This table holds the minimum direct gaps of 11 crystals that contain scandium. The numbers come from G0W0@PBE calculations run in VASP 6.6.1. Structure relaxation was a separate step. It used another method, r2SCAN. The column with mean atomic mass is not a result of the calculations. It follows directly from the formula.

```
crystal    structure  mean atomic mass (u)  minimum direct gap (eV)
ScInN2        Pmn2_1                    47                     2.34
Li2ScSbS4       C2/m                    39                     2.67
ScTlS2      P6_3/mmc                    78                     2.93
Sc3AlN4        P-43m                    27                     3.50
ScAlN2          P3m1                    25                     4.50
Sc2GaInO6         R3                    37                     4.75
ScAlO3        I4/mcm                    24                     4.84
LaScO3          P3m1                    46                     5.57
YScAl2O6        Imm2                    28                     6.17
ScAl3O6           Cm                    22                     7.24
ScAlO3           R3c                    24                     7.39
```

The minimum direct gap is largest for ScAlO3 (R3c) (7.39 eV) and smallest for ScInN2 (2.34 eV). As a rule, a larger minimum direct gap comes with a lower mean atomic mass. There may be exceptions. The trend is not strict. For LaScO3 the minimum direct gap is 5.57 eV, for Sc3AlN4 it is 3.50 eV. So LaScO3 has the larger minimum direct gap. But the mean atomic mass of LaScO3 (46 u) is higher than that of Sc3AlN4 (27 u). Take the 6 crystals that contain oxygen. On average, their minimum direct gap is 5.99 eV. The other crystals average 3.19 eV. Whether all of these crystals can be made is not clear from these calculations. Some of them exist only on paper.